**Crystals of space group P-4m2 and their density of states near the Fermi level and lattice parameter a**

The table below lists density of states near the Fermi level and lattice parameter a for 17 crystals of space group P-4m2. All values were calculated with WC in SIESTA.

| crystal | DOS within 0.2 eV of the Fermi level (states/eV per atom) | a (Å) |
|---|---|---|
| Li2FeCoP2 | 0.24 | 3.6430 |
| Li2HfCoP2 | 0.39 | 3.8178 |
| Li2MnCoP2 | 0.55 | 3.6730 |
| Li2NbSe2 | 1.08 | 4.1428 |
| LiTlSnSb2 | 0.30 | 4.6323 |
| Cu3PtAs2 | 0.39 | 3.8599 |
| NiCu3As2 | 0.41 | 3.7396 |
| In4Sb3N | 0.21 | 4.3560 |
| Li2CrCoP2 | 0.32 | 3.6818 |
| LiInSnSb2 | 0.53 | 4.6501 |
| Ni3Ag3Sn2 | 0.52 | 4.3308 |
| Li2CrSe2 | 0.42 | 4.1751 |
| Cu3PdAs2 | 0.35 | 3.8006 |
| Cu3AuAs2 | 0.36 | 3.8499 |
| LiAgSnSb2 | 0.17 | 4.7478 |
| LiHgSnSb2 | 0.27 | 4.9606 |
| Li2TaSe2 | 0.79 | 3.8232 |

The density of states near the Fermi level ranges from 0.17 states/eV per atom for LiAgSnSb2 to 1.08 states/eV per atom for Li2NbSe2. In this set, the lattice parameter a doesn't follow the density of states near the Fermi level in any clear direction. Averaged over the 3 crystals that contain selenium, the density of states near the Fermi level is 0.76 states/eV per atom. For the rest it is 0.36 states/eV per atom.